## Results for chlorine-doped crystals that contain sulfur: distance to the site's neighbours and change in volume per atom

The table lists distance to the site's neighbours and change in volume per atom for 7 chlorine-doped crystals that contain sulfur, calculated with MACE-MPA-0 in MACE 0.3.16.

| crystal | crystal structure | defect | mean distance to neighbours (Å) | change in volume (%) |
|---|---|---|---|---|
| BeCd3SeS3 | R3m | Cl-doped, cell of 32 atoms | 2.22 | -0.34 |
| LiGaS2 | I-42d | Cl-doped, cell of 32 atoms | 2.55 | -0.16 |
| Ga2TeS2 | I4_1md | Cl-doped, cell of 30 atoms | 2.61 | 0.09 |
| HfTiS4 | Pc | Cl-doped, cell of 24 atoms | 2.62 | 1.03 |
| MgZn3S4 | Pm | Cl-doped, cell of 32 atoms | 2.65 | 0.38 |
| ZnCdHgS3 | Cm | Cl-doped, cell of 36 atoms | 2.79 | 0.64 |
| KYS2 | R-3m | Cl-doped, cell of 52 atoms | 2.95 | 0.10 |

Crystals with a larger distance to the site's neighbours tend to have a larger change in volume per atom as well, though not in every case. A departure from this pattern is seen for Cl-doped KYS2 and Cl-doped HfTiS4. Their distances to the site's neighbours are 2.95 Å and 2.62 Å, so Cl-doped KYS2 has the larger distance to the site's neighbours, but the changes in volume per atom are 0.10 % and 1.03 %, so the change in volume per atom of Cl-doped KYS2 is smaller. Of all the entries, Cl-doped HfTiS4 reaches the largest change in volume per atom and Cl-doped BeCd3SeS3 the smallest, with 1.03 % and -0.34 % respectively.